Calculated band gaps for crystals of 5 elements

Calculations with LDA (VWN) in FLEUR provide the band gaps of the 9 crystals of 5 elements compiled below. Structural relaxation preceded the calculations and was carried out with PBE. The column for mean atomic mass is derived from the formula and does not depend on the calculations.

```
crystal               mean atomic mass (u)  band gap (eV)
MgZnCd2Te3Se (Pm)                       97            0.7
HfTaNb2MoC5 (Imm2)                      70            0.0
Zr2HfTi4NbSi8 (Pmm2)                    54            0.0
TaV2MoCN3 (P3m1)                        54            0.0
ZrTi2TaVN5 (Imm2)                       49            0.0
NaLi2Ga3Se3S3 (P31m)                    48            0.8
NaTiAgWO6 (R3)                          46            1.7
MgZn2CdSn2O8 (Pm)                       45            0.9
Al2GaB3P3N3 (P31m)                      24            1.0
```

A mean band gap of 0.0 eV is found for the 3 crystals that contain tantalum, against 0.8 eV for the rest. For the majority of entries, a higher mean atomic mass is accompanied by a smaller band gap. The tendency does not hold for MgZnCd2Te3Se relative to Zr2HfTi4NbSi8: with 97 u against 54 u, MgZnCd2Te3Se has the higher mean atomic mass, but its band gap of 0.7 eV is larger than that of Zr2HfTi4NbSi8, 0.0 eV.

With LDA (VWN), calculated band gaps generally fall below the measured values.